Below are calculated values of the gap between filled and empty levels and maximum atomic spin moment for 13 point defects in crystals that contain bromine, obtained with r2SCAN in VASP. Before the calculations, the structures were relaxed with a different method, PBE.

```json
[
  {"crystal": "BeBr2", "crystal structure": "P3_121", "defect": "Br interstitial, cell of 28 atoms", "gap between filled and empty levels (eV)": 0.974, "max. spin moment of an atom (μB)": 0.4},
  {"crystal": "CaPdBr6", "crystal structure": "R-3", "defect": "Ag-doped, cell of 32 atoms", "gap between filled and empty levels (eV)": 0.000, "max. spin moment of an atom (μB)": 0.2},
  {"crystal": "Cs2SnI3Br3", "crystal structure": "Fmm2", "defect": "16.7% S", "gap between filled and empty levels (eV)": 0.771, "max. spin moment of an atom (μB)": 0.4},
  {"crystal": "Cs2Na2PBr", "crystal structure": "P4mm", "defect": "25% Pb", "gap between filled and empty levels (eV)": 0.566, "max. spin moment of an atom (μB)": 0.1},
  {"crystal": "CsK3Br4", "crystal structure": "Im-3m", "defect": "25% Se", "gap between filled and empty levels (eV)": 0.123, "max. spin moment of an atom (μB)": 0.5},
  {"crystal": "K2PtBr4", "crystal structure": "P4/mmm", "defect": "Pt-on-Br antisite, +2.4% biaxial strain in the (001) plane, cell of 28 atoms", "gap between filled and empty levels (eV)": 0.626, "max. spin moment of an atom (μB)": 0.7},
  {"crystal": "CdBiS2Br", "crystal structure": "C2/m", "defect": "Sb-doped, cell of 30 atoms", "gap between filled and empty levels (eV)": 0.161, "max. spin moment of an atom (μB)": 0.3},
  {"crystal": "Li3BrCl2", "crystal structure": "P3m1", "defect": "12.5% Se", "gap between filled and empty levels (eV)": 0.000, "max. spin moment of an atom (μB)": 0.5},
  {"crystal": "Zr2BrN2Cl", "crystal structure": "–", "defect": "Bi-doped, sheet, cell of 24 atoms", "gap between filled and empty levels (eV)": 0.120, "max. spin moment of an atom (μB)": 0.1},
  {"crystal": "Na6BrCl5", "crystal structure": "Cmmm", "defect": "Cd-doped, cell of 24 atoms", "gap between filled and empty levels (eV)": 0.338, "max. spin moment of an atom (μB)": 0.4},
  {"crystal": "MoBr2O2", "crystal structure": "–", "defect": "25% Cl, sheet", "gap between filled and empty levels (eV)": 0.303, "max. spin moment of an atom (μB)": 0.7},
  {"crystal": "CsRbTeBr6", "crystal structure": "F-43m", "defect": "Rb vacancy, cell of 35 atoms", "gap between filled and empty levels (eV)": 0.000, "max. spin moment of an atom (μB)": 0.0},
  {"crystal": "LiBr", "crystal structure": "I4/mmm", "defect": "Br vacancy, +2% biaxial strain in the (001) plane, cell of 31 atoms", "gap between filled and empty levels (eV)": 0.858, "max. spin moment of an atom (μB)": 0.0}
]
```

We see no clear connection between the gap between filled and empty levels and the maximum atomic spin moment among these crystals.